We consider 11 point defects in crystals that contain cadmium. For each of them, defect formation energy, outward shift of the neighbours and maximum shift of a host atom were calculated with PBEsol, using Quantum ESPRESSO 7.5.

| crystal | crystal structure | defect | defect formation energy (eV) | mean outward shift of neighbours (Å) | max. shift of a host atom (Å) |
|---|---|---|---|---|---|
| CdAg | CsCl type | Ag vacancy, cell of 31 atoms | 0.5 | -0.11 | 0.11 |
| Cd2HgS3 | P3m1 | S vacancy (site 4 of 6), cell of 35 atoms | 2.1 | -0.38 | 1.14 |
| Cd2SeS | R-3m | S-on-Se antisite, cell of 28 atoms | -0.2 | -0.07 | 0.07 |
| ZnCdO2 | P3m1 | Cd vacancy (site 2 of 3), cell of 35 atoms | 4.6 | 0.11 | 0.24 |
| Cd5HgS6 | P3m1 | Hg-on-Cd antisite (site 3 of 5), cell of 36 atoms | 0.9 | 0.02 | 0.03 |
| ZnCdSe2 | R3m | Cd vacancy, cell of 27 atoms | 2.9 | -0.29 | 0.36 |
| CdCu2SnSe4 | I-42m | Se-on-Cu antisite, cell of 32 atoms | 1.5 | 0.28 | 1.45 |
| CdHg2Te3 | P3m1 | Cd-on-Te antisite (next to 4 Hg), cell of 24 atoms | 1.5 | 0.00 | 0.39 |
| Cd3Hg3Se4S2 | P3m1 | Hg vacancy (site 1 of 3), cell of 35 atoms | 2.5 | -0.07 | 0.28 |
| Zn5CdS6 | P3m1 | S vacancy (site 2 of 6), cell of 47 atoms | 3.7 | -0.21 | 0.61 |
| CdNiO2 | R-3m | O vacancy, cell of 31 atoms | 2.5 | -0.09 | 0.13 |

Sorting by the outward shift of the neighbours does not put the defect formation energy in any clear order. The two quantities appear unrelated here. Look at the column for the outward shift of the neighbours. Its largest entry, 0.28 Å, is that of the Se-on-Cu antisite in CdCu2SnSe4. Its smallest entry, -0.38 Å, is that of the S vacancy in Cd2HgS3.